Calculations with optB88-vdW in VASP gave the Fermi velocity and density of states near the Fermi level of the 6 crystals that contain tin in this table. A separate method, PBE, was used to relax the structures first. The formula alone fixes the mean atomic mass, so it is not a result of the calculations.

```json
[
  {"crystal": "Li2AgSn", "structure": "Heusler", "mean atomic mass (u)": 60, "mean Fermi velocity (×10⁵ m/s)": 10.3, "DOS within 0.2 eV of the Fermi level (states/eV per atom)": 0.306},
  {"crystal": "SiSn", "structure": "P2/c", "mean atomic mass (u)": 73, "mean Fermi velocity (×10⁵ m/s)": 9.1, "DOS within 0.2 eV of the Fermi level (states/eV per atom)": 0.454},
  {"crystal": "SiSn", "structure": "CsCl type", "mean atomic mass (u)": 73, "mean Fermi velocity (×10⁵ m/s)": 13.2, "DOS within 0.2 eV of the Fermi level (states/eV per atom)": 0.565},
  {"crystal": "SiSn", "structure": "NiAs type", "mean atomic mass (u)": 73, "mean Fermi velocity (×10⁵ m/s)": 9.3, "DOS within 0.2 eV of the Fermi level (states/eV per atom)": 0.529},
  {"crystal": "GeSn2C", "structure": "R3m", "mean atomic mass (u)": 81, "mean Fermi velocity (×10⁵ m/s)": 4.5, "DOS within 0.2 eV of the Fermi level (states/eV per atom)": 0.193},
  {"crystal": "NiSnAs2", "structure": "R3m", "mean atomic mass (u)": 82, "mean Fermi velocity (×10⁵ m/s)": 5.1, "DOS within 0.2 eV of the Fermi level (states/eV per atom)": 0.627}
]
```

Where the Fermi velocity is higher, the mean atomic mass tends to be lower. SiSn (CsCl type) breaks this tendency: its Fermi velocity is higher than that of Li2AgSn (13.2 ×10⁵ m/s against 10.3 ×10⁵ m/s), yet its mean atomic mass is higher (73 u against 60 u). Split the table: 3 crystals contain silicon, with a mean Fermi velocity of 10.5 ×10⁵ m/s. The others average 6.6 ×10⁵ m/s.